Calculated distance to the site's neighbours and change in volume per atom for cadmium-doped crystals that contain nitrogen

The table lists the distance to the site's neighbours and change in volume per atom of 10 cadmium-doped crystals that contain nitrogen, calculated with PBE in VASP 6.6.1.

```
crystal	crystal structure	defect	mean distance to neighbours (Å)	change in volume (%)
Al3Ga2InN6	P3m1	Cd-doped, cell of 36 atoms	2.2209	1.878
Sc2AlGaIn2N6	Pmm2	Cd-doped, cell of 24 atoms	2.3782	0.547
YAl3N4	C2/m	Cd-doped, cell of 32 atoms	2.3673	2.602
GaInN2	P3m1	Cd-doped, cell of 36 atoms	2.2768	1.880
YSc2N3	C2/m	Cd-doped, cell of 24 atoms	2.4508	1.565
Cu3Ag3N2	P-4m2	Cd-doped, cell of 32 atoms	2.3964	1.806
AlN	zinc blende	Cd-doped, cell of 54 atoms	2.1698	1.750
AlGaIn2N4	Pm	Cd-doped, cell of 32 atoms	2.2894	2.543
Sc3InN4	Pmmm	Cd-doped, cell of 32 atoms	2.3773	0.346
InBN2	P-4m2	Cd-doped, cell of 32 atoms	2.1987	-0.332
```

Values of the change in volume per atom lie between −0.332 %, for Cd-doped InBN2, and 2.602 %, for Cd-doped YAl3N4. Across these crystals, the distance to the site's neighbours does not follow the change in volume per atom in any clear way.